Computed density of states near the Fermi level and work function for films that contain molybdenum

Here we have 9 films that contain molybdenum, and for each one the table lists the density of states near the Fermi level and work function, all calculated with LDA in VASP 6.6.1. One thing to keep in mind is that the structures were relaxed beforehand with a different method, r2SCAN.

| crystal | crystal structure | film | DOS within 0.2 eV of the Fermi level (states/eV per atom) | work function (eV) |
|---|---|---|---|---|
| MoAsP(010) | Cmc2_1 | 11.5 Å | 0.348 | 4.97 |
| VMoN2(10-10) | P-3m1 | 4.8 Å | 0.592 | 4.94 |
| NiMo2(101) | I4/mcm | 5.5 Å | 1.110 | 4.79 |
| Ta2W2Mo3(110) | C2/m | 13.1 Å | 0.707 | 4.73 |
| NbMo(110) | CsCl type | 9.0 Å | 0.886 | 4.68 |
| MoN(11-20) | WC type | 12.8 Å | 0.586 | 4.64 |
| MoSiGe(010) | Fdd2 | 11.0 Å | 0.671 | 4.60 |
| TiMoN2(10-10) | P-3m1 | 7.4 Å | 0.567 | 4.59 |
| Ag2Mo3(100) | C2/m | 20.4 Å | 0.709 | 4.37 |

Knowing the density of states near the Fermi level of one of these crystals wouldn't let us guess its work function with any confidence. Nothing in the table has a work function above that of MoAsP(010), 4.97 eV, or below that of Ag2Mo3(100), 4.37 eV.